Calculation of distance to the site's neighbours, change in volume per atom and substitution energy for tin-doped crystals

Below, 11 tin-doped crystals are listed together with their distance to the site's neighbours, change in volume per atom and substitution energy, which were obtained from SevenNet-l3i5 calculations in SevenNet 0.13.0.

| crystal | crystal structure | defect | mean distance to neighbours (Å) | change in volume (%) | substitution energy (eV) |
|---|---|---|---|---|---|
| Al2Ir | P4/mmm | Sn-doped, cell of 24 atoms | 2.947 | -2.44 | -0.15 |
| TiNbCo4 | F-43m | Sn-doped, cell of 24 atoms | 2.859 | 1.25 | 0.25 |
| Al2CoRu | Heusler | Sn-doped, cell of 32 atoms | 2.614 | 1.69 | 1.88 |
| Ga7Te10 | R32 | Sn-doped, cell of 34 atoms | 2.858 | 1.75 | 0.44 |
| AlInTe3 | R-3 | Sn-doped, cell of 30 atoms | 3.033 | 1.93 | 0.61 |
| Al7Ga | Cmmm | Sn-doped, cell of 32 atoms | 2.993 | 2.07 | 0.37 |
| Hf2TiMoSi4 | Pm | Sn-doped, cell of 32 atoms | 2.755 | 2.25 | 2.16 |
| ScAlGa2N4 | P-42m | Sn-doped, cell of 32 atoms | 2.126 | 2.79 | 3.30 |
| V3Al3N8 | R3 | Sn-doped, cell of 28 atoms | 2.093 | 2.95 | 2.84 |
| AlGa5PN5 | R3 | Sn-doped, cell of 24 atoms | 2.228 | 3.44 | 2.03 |
| Al5GaN6 | Cm | Sn-doped, cell of 24 atoms | 2.160 | 4.68 | 4.61 |

Crystals with a higher substitution energy tend to have a larger change in volume per atom as well. Against the trend, a higher substitution energy is found for Sn-doped Al2CoRu than for Sn-doped Al7Ga (1.88 eV and 0.37 eV), whereas the change in volume per atom of Sn-doped Al2CoRu is smaller: 1.69 %, compared with 2.07 %. The change in volume per atom ranges from -2.44 % for Sn-doped Al2Ir to 4.68 % for Sn-doped Al5GaN6. The mean change in volume per atom is 3.46 % for the 4 crystals that contain nitrogen and 1.21 % for all others. The defect energies are calculated for neutral defects, with atoms exchanged with the pure elements.